### Crystals with the cubic Laves structure: Poisson's ratio, lattice parameter a and elastic constant C11

The values of Poisson's ratio, lattice parameter a and elastic constant C11 in this table are calculated, not measured. They come from SevenNet-0 runs in SevenNet for 12 crystals with the cubic Laves structure.

\begin{tabular}{lrrr}
\hline
crystal & Poisson's ratio & a (Å) & C11 (GPa) \\
\hline
TaFe2 & 0.36 & 6.786 & 219 \\
ZrCo2 & 0.38 & 6.926 & 219 \\
ZrMn2 & 0.45 & 7.035 & 204 \\
ThNi2 & 0.46 & 7.313 & 136 \\
HfZn2 & 0.38 & 7.356 & 154 \\
ZrZn2 & 0.38 & 7.415 & 153 \\
ScAl2 & 0.34 & 7.587 & 134 \\
ThRh2 & 0.46 & 7.661 & 161 \\
ThIr2 & 0.44 & 7.715 & 223 \\
LaAl2 & 0.40 & 8.144 & 92 \\
GdCd2 & 0.35 & 8.412 & 62 \\
NaBi2 & 0.42 & 9.404 & 29 \\
\hline
\end{tabular}

Of all entries, NaBi2 shows the largest lattice parameter a (9.404 Å). The smallest lattice parameter a belongs to TaFe2 (6.786 Å). Sorting by elastic constant C11 roughly sorts by lattice parameter a in the opposite direction. The match is not exact.

Compare ThIr2 with ThNi2. The elastic constant C11 of ThIr2 is higher, at 223 GPa versus 136 GPa. Its lattice parameter a, at 7.715 Å versus 7.313 Å, is larger all the same. The 3 crystals that contain zirconium have a mean lattice parameter a of 7.125 Å. The others have a mean of 7.820 Å.